Films that contain caesium: minimum direct gap, surface energy and mean nearest-neighbour distance

This entry records calculated minimum direct gap, surface energy and mean nearest-neighbour distance for 6 films that contain caesium. All values were obtained with PBEsol as implemented in SIESTA 5.4.2.

```
crystal,crystal structure,film,minimum direct gap (eV),surface energy (J/m²),mean nearest-neighbour distance (Å)
Cs3BrCl2(11-20),P-3m1,9.9 Å,4.37,0.23,3.3496
CsTlICl(110),P4mm,6.8 Å,3.37,0.12,3.0838
Cs2TiCl6(111),Fm-3m,17.6 Å,2.26,0.10,2.6173
Cs2PtC2(11-20),P-3m1,8.6 Å,0.87,0.37,2.1471
CsCuO(100),Cmcm,5.9 Å,1.17,0.25,2.1464
CsClO4(001),F-43m,16.2 Å,5.35,0.09,1.7778
```

CsClO4(001) shows the largest minimum direct gap, 5.35 eV, whereas Cs2PtC2(11-20) shows the smallest, 0.87 eV. The surface energy and the minimum direct gap tend to move in opposite directions: where the surface energy is higher, the minimum direct gap is mostly smaller. The tendency does not hold for Cs3BrCl2(11-20) and Cs2TiCl6(111). Although the surface energy of Cs3BrCl2(11-20) is higher (0.23 J/m², compared with 0.10 J/m²), its minimum direct gap of 4.37 eV is larger than the 2.26 eV of Cs2TiCl6(111).